The table below holds density of states near the Fermi level, formation energy and lattice parameter c for 6 crystals of space group I4mm. All values were calculated with SCAN using VASP.

```
crystal	DOS within 0.2 eV of the Fermi level (states/eV per atom)	formation energy (eV/atom)	c (Å)
ZrHfCrN3	0.285	-1.612	13.23
HfTiCrN3	0.320	-1.627	12.89
SrMg2InSn	0.249	-0.505	12.53
SrMg2ZnIn	0.588	-0.325	12.35
SrMg2AlIn	0.517	-0.301	12.34
SrMg2InGe	0.262	-0.489	12.15
```

Crystals with a larger lattice parameter c mostly have a lower formation energy. ZrHfCrN3 and HfTiCrN3 go against the trend. Lattice parameter c: 13.23 Å and 12.89 Å. Formation energy: -1.612 eV/atom and -1.627 eV/atom, so the formation energy of ZrHfCrN3 is higher. The highest formation energy belongs to SrMg2AlIn (-0.301 eV/atom) and the lowest to HfTiCrN3 (-1.627 eV/atom).